Calculated mean nearest-neighbour distance and surface energy for films with (101) faces

This page collects 12 films with (101) faces together with their mean nearest-neighbour distance and surface energy, which we calculated with r2SCAN using the unnamed plane-wave code.

```
crystal	crystal structure	film	mean nearest-neighbour distance (Å)	surface energy (J/m²)
Th3Ge2(101)	P4/mbm	3.6 Å	2.9140	1.53
LiCuS(101)	P4_2/mmc	9.5 Å	2.3364	0.33
NiPdSn4(101)	P4/mmm	3.7 Å	2.6618	0.66
NiIrSn4(101)	P4/mmm	10.9 Å	2.6832	0.71
SrAlGaSe4(101)	P4/nbm	12.0 Å	2.4666	0.61
Ti2N(101)	I4_1/amd	11.2 Å	2.0122	2.62
Sr3Al2O6(101)	I4/mmm	7.4 Å	2.0152	1.04
HfO2(101)	P4_2/nmc	5.8 Å	2.0776	1.28
Al3CuRu2(101)	P4/mmm	11.4 Å	2.4975	2.63
TlNi2S2(101)	I4/mmm	7.1 Å	2.2995	0.41
Ti4AlRu5(101)	P4/mmm	6.0 Å	2.4368	3.05
VMo4Si2Ge(101)	I4/mcm	10.8 Å	2.5264	2.24
```

We could not find any clear connection between the mean nearest-neighbour distance and the surface energy in these crystals.